The density and volume per atom shown in the table for 7 crystals of three elements are not measured but computed, using r2SCAN as implemented in VASP. Unlike the other columns, the mean atomic mass is not computed from the calculations. It is fixed by the formula alone.

| crystal | density (g/cm³) | mean atomic mass (u) | volume per atom (Å³) |
|---|---|---|---|
| Sc2AlN3 (I4/mmm) | 4.2 | 26.5 | 10.5 |
| Mn3ZnTe4 (P-43m) | 4.9 | 92.6 | 31.4 |
| Ba2HgH6 (I4/mmm) | 5.9 | 53.5 | 15.0 |
| MnCo2Si (Heusler) | 7.7 | 50.2 | 10.9 |
| ZrNbN2 (P-3m1) | 7.7 | 53.0 | 11.4 |
| NiCu2Ag (P4/mmm) | 9.6 | 73.4 | 12.6 |
| TiGaAu2 (Heusler) | 12.8 | 127.9 | 16.6 |

The volume per atom ranges from 10.5 Å³ for Sc2AlN3 up to 31.4 Å³ for Mn3ZnTe4, so these two crystals mark the smallest and the largest volume per atom in the table. A general trend links the two properties, in that a higher mean atomic mass usually comes with a larger volume per atom. Compare NiCu2Ag with Ba2HgH6: NiCu2Ag has the higher mean atomic mass, 73.4 u against 53.5 u, while its volume per atom of 12.6 Å³ is smaller than the 15.0 Å³ of Ba2HgH6.